Results for crystals that contain hafnium: Young's modulus and elastic constant C12

Below are the Young's modulus and elastic constant C12 of 8 crystals that contain hafnium. They were calculated, not measured. The method was SevenNet-0, and the program was SevenNet 0.13.0. The mean atomic mass is not a result of the calculations. It follows from the formula.

| crystal | structure | Young's modulus (GPa) | mean atomic mass (u) | C12 (GPa) |
|---|---|---|---|---|
| ZrHfCN | P4/mmm | 328.19 | 73.9 | 207 |
| BaHfO2 | R3m | 58.20 | 87.0 | 98 |
| HfPtBi | I4mm | 61.71 | 194.2 | 97 |
| ZrHf2NbN4 | P4/mmm | 249.60 | 74.6 | 278 |
| ZrHfGe2O8 | I-4 | 211.88 | 45.2 | 164 |
| Hf2TiN2 | R3m | 133.56 | 86.6 | 149 |
| HfTi2MoN4 | P4mm | 228.31 | 53.3 | 297 |
| Hf2VCN2 | P-3m1 | 182.20 | 74.7 | 227 |

The table shows a tendency. A higher Young's modulus usually comes with a higher elastic constant C12. An exception appears with ZrHfCN and HfTi2MoN4. With 328.19 GPa, ZrHfCN has the higher Young's modulus, while HfTi2MoN4 has 228.31 GPa. The elastic constant C12 of ZrHfCN, 207 GPa, is lower than the 297 GPa of HfTi2MoN4. The mean elastic constant C12 is 232 GPa for the 5 crystals that contain nitrogen. For the rest it is 120 GPa.